Point defects in crystals that contain nitrogen, calculated distance to the site's neighbours and change in volume per atom

For 18 point defects in crystals that contain nitrogen, distance to the site's neighbours and change in volume per atom were calculated with PBE, using the unnamed code.

\begin{tabular}{lrrrr}
\hline
crystal & crystal structure & defect & mean distance to neighbours (Å) & change in volume (\%) \\
\hline
InN & wurtzite & 25\% Pb & 2.3129 & 5.968 \\
Sn3N4 & P6\_3/m & S-doped, cell of 28 atoms & 2.5042 & 4.612 \\
Ta2NbN3 & P-6 & 16.7\% Bi & 2.3289 & 3.822 \\
YSc3AlN5 & R3m & S-doped, cell of 30 atoms & 2.5003 & 3.170 \\
YSc4AlN6 & C2 & 16.7\% C & 2.3000 & 2.458 \\
Al6As3P2N & P31m & Er-doped, cell of 36 atoms & 2.2897 & 1.940 \\
ScN & rock salt & 3.7\% S & 2.4286 & 1.822 \\
ZnSiN2 & Pna2\_1 & Ge-doped, cell of 32 atoms & 1.8642 & 1.324 \\
Hf3Pb3N8 & Imm2 & C-doped, cell of 28 atoms & 2.3268 & 1.053 \\
Sc4AlInN6 & C2/m & 16.7\% O & 2.3179 & 0.690 \\
AlGa2As2N & Pm & Mg-doped, cell of 24 atoms & 2.4788 & 0.584 \\
B2PN & P3m1 & Ge-doped, cell of 36 atoms & 1.9739 & 0.514 \\
GaInN2 & R-3m & Ge-doped, cell of 28 atoms & 2.1105 & 0.405 \\
Al2InN3 & P3m1 & 11.1\% Sn & 2.0786 & 0.287 \\
Zr2Hf2N3 & R3m & C-doped, −0.8\% biaxial strain in the (0001) plane, cell of 28 atoms & 2.2920 & 0.185 \\
AlGaIn2N4 & I-4 & Si-doped, cell of 32 atoms & 1.7964 & -0.794 \\
ScInN2 & R-3m & Fe-doped, cell of 32 atoms & 2.2709 & -1.346 \\
SiGeSnN4 & Pm & Ga-doped, cell of 28 atoms & 1.9241 & -1.740 \\
\hline
\end{tabular}

Crystals with a larger change in volume per atom mostly have a larger distance to the site's neighbours as well. Compare Ge-doped ZnSiN2 and C-doped Zr2Hf2N3: the change in volume per atom is larger for Ge-doped ZnSiN2 (1.324 %, against 0.185 %), but the distance to the site's neighbours is smaller (1.8642 Å, against 2.2920 Å). The largest distance to the site's neighbours belongs to S-doped Sn3N4 (2.5042 Å), the smallest to Si-doped AlGaIn2N4 (1.7964 Å).